# Estimated Vickers hardness and Debye temperature of crystals of three elements

The table lists the estimated Vickers hardness and Debye temperature of 10 crystals of three elements, calculated with MACE-MPA-0 in MACE 0.3.16.

```
crystal           estimated Vickers hardness (GPa)  elastic Debye temperature (K)
Al2PN (R3m)                                   8.02                         594.66
Al3AsP2 (Cc)                                  6.42                         465.78
Si3Ge5C2 (R3m)                                5.06                         351.72
GaIn2P3 (P3m1)                                4.68                         303.75
GeSn3C2 (Cm)                                  4.42                         266.69
Al4GaSb5 (R3m)                                3.82                         257.66
Ga3In2As5 (Imm2)                              3.82                         247.88
In2AsP (R3m)                                  3.64                         241.96
InBP2 (P3m1)                                  3.54                         298.09
GaInAs2 (R3m)                                 3.46                         234.09
```

As a rule, the crystals with the higher Debye temperature are also those whose estimated Vickers hardness is higher. InBP2 and Ga3In2As5 go against this tendency. The Debye temperature of InBP2 is higher (298.09 K against 247.88 K), while its estimated Vickers hardness is lower: 3.54 GPa against 3.82 GPa. Among these crystals, the Debye temperature is highest for Al2PN and lowest for GaInAs2, at 594.66 K and 234.09 K respectively. On average, the Debye temperature is 439.37 K for the 3 crystals that contain aluminium and 277.74 K for the rest.